For 9 crystals of four elements, we calculated density and Poisson's ratio with MACE-MPA-0, using MACE. The results are given in the following table.

```
crystal,structure,density (g/cm³),Poisson's ratio
Ba4TaGaO8,C2/m,6.732,0.284
KScHf2O6,Amm2,6.339,0.293
MgZn2CoF8,P-1,4.190,0.312
Ti3Al2W3C4,P3m1,8.957,0.266
TiTa2NbSi8,Pmm2,6.890,0.251
VW2Mo3C6,P3m1,10.646,0.301
HfTiV2O8,P1,5.748,0.306
Cd4Hg2Te5S,P3m1,5.967,0.340
YAlAsN,P3m1,4.110,0.402
```

There is a general tendency for the Poisson's ratio to be lower in crystals whose density is higher. Not every pair follows the rule. For VW2Mo3C6 the density is 10.646 g/cm³ and for Ba4TaGaO8 it is 6.732 g/cm³, yet the Poisson's ratio of VW2Mo3C6 (0.301) is higher than that of Ba4TaGaO8 (0.284).

Whether each of these crystals can be made is not answered by calculations of this type, and some exist only on paper.